# Crystals that contain magnesium: band gaps

This brief covers 7 crystals that contain magnesium. Their band gaps, as listed in the table, were calculated with r2SCAN in VASP 6.6.1. All calculations start from geometries previously relaxed with PBE. The mean atomic mass column follows from the formulas and is not an outcome of the calculations.

```
crystal	structure	band gap (eV)	mean atomic mass (u)
MgZn4O5	I-4m2	1.5	36.6
MgS	rock salt	3.4	28.2
LiMgH3	R3c	4.7	6.9
Mg2SiO4	I4/mmm	4.3	20.1
MgBiSbSe4	C2/m	1.3	95.8
MgZn	P6_3/mmc	0.0	44.8
CaMgF4	Pmn2_1	7.2	23.4
```

The band gap ranges from 0.0 eV for MgZn to 7.2 eV for CaMgF4. A higher mean atomic mass is, for the most part, accompanied by a smaller band gap. MgBiSbSe4 and MgZn run against this tendency. The mean atomic mass of MgBiSbSe4 is higher (95.8 u against 44.8 u), yet its band gap is larger (1.3 eV against 0.0 eV).